This table gives the shear modulus and lattice parameter a of 10 crystals of space group R3m that contain phosphorus. The values come from SevenNet-0+D3(BJ) calculations run in SevenNet.

| crystal | shear modulus (GPa) | a (Å) |
|---|---|---|
| AlGa4P5 | 27 | 3.85 |
| Al2AsP | 33 | 3.93 |
| Al5As4P | 34 | 3.98 |
| Ga5As4P | 27 | 3.98 |
| AlGa4As4P | 29 | 3.98 |
| Al4GaSb2P3 | 22 | 4.01 |
| Al2GaIn4P7 | 26 | 4.03 |
| AlIn4P5 | 27 | 4.10 |
| GaIn4P5 | 26 | 4.11 |
| In5As4P | 21 | 4.28 |

The largest value of the lattice parameter a is 4.28 Å, for In5As4P. The smallest is 3.85 Å, for AlGa4P5. The shear modulus and the lattice parameter a tend to move in opposite directions. Where the shear modulus is higher, the lattice parameter a is mostly smaller. Against the trend, the lattice parameter a of Al5As4P is larger than that of AlGa4P5, at 3.98 Å against 3.85 Å. This holds although the shear modulus of Al5As4P is higher, at 34 GPa against 27 GPa. For the 4 crystals that contain indium, the lattice parameter a averages 4.13 Å. For all others it averages 3.96 Å.